Calculations with PBEsol in VASP give the longitudinal speed of sound and linear thermal expansion coefficient at 300 K of the 15 crystals of space group Pm-3m shown in the table.

<table>
<tr><th>crystal</th><th>longitudinal speed of sound (km/s)</th><th>linear thermal expansion at 300 K (×10⁻⁶/K)</th></tr>
<tr><td>ZrTa3C4</td><td>7.04</td><td>5.26</td></tr>
<tr><td>Sc4SbP3</td><td>6.39</td><td>10.75</td></tr>
<tr><td>ZnNi3C</td><td>6.16</td><td>9.22</td></tr>
<tr><td>InNi3N</td><td>5.83</td><td>11.00</td></tr>
<tr><td>Ca4TeS3</td><td>5.61</td><td>16.26</td></tr>
<tr><td>Y4Se3S</td><td>4.93</td><td>12.99</td></tr>
<tr><td>Y3PbC</td><td>4.91</td><td>8.76</td></tr>
<tr><td>La4As3P</td><td>4.66</td><td>9.62</td></tr>
<tr><td>RbK3F4</td><td>4.32</td><td>34.42</td></tr>
<tr><td>K8Se3S</td><td>3.66</td><td>27.48</td></tr>
<tr><td>Sn3PbTe4</td><td>3.52</td><td>19.45</td></tr>
<tr><td>SnPb3Te4</td><td>3.25</td><td>21.35</td></tr>
<tr><td>CaPb3Te4</td><td>3.23</td><td>17.96</td></tr>
<tr><td>K4IBr3</td><td>2.89</td><td>42.50</td></tr>
<tr><td>K4I3Br</td><td>2.63</td><td>44.87</td></tr>
</table>

A larger linear thermal expansion coefficient at 300 K mostly goes with a lower longitudinal speed of sound in this table. The trend does not hold for every pair. RbK3F4 has the larger linear thermal expansion coefficient at 300 K (34.42 ×10⁻⁶/K against 17.96 ×10⁻⁶/K), yet its longitudinal speed of sound is higher than that of CaPb3Te4 (4.32 km/s against 3.23 km/s). A further exception is Sc4SbP3. Its linear thermal expansion coefficient at 300 K is larger than that of Y3PbC (10.75 ×10⁻⁶/K against 8.76 ×10⁻⁶/K), yet its longitudinal speed of sound is higher (6.39 km/s against 4.91 km/s). Split the table into the 3 crystals that contain carbon and the rest. The mean longitudinal speed of sound is 6.04 km/s for the first group and 4.24 km/s for the second. Of all entries, ZrTa3C4 has the highest longitudinal speed of sound (7.04 km/s) and K4I3Br the lowest (2.63 km/s).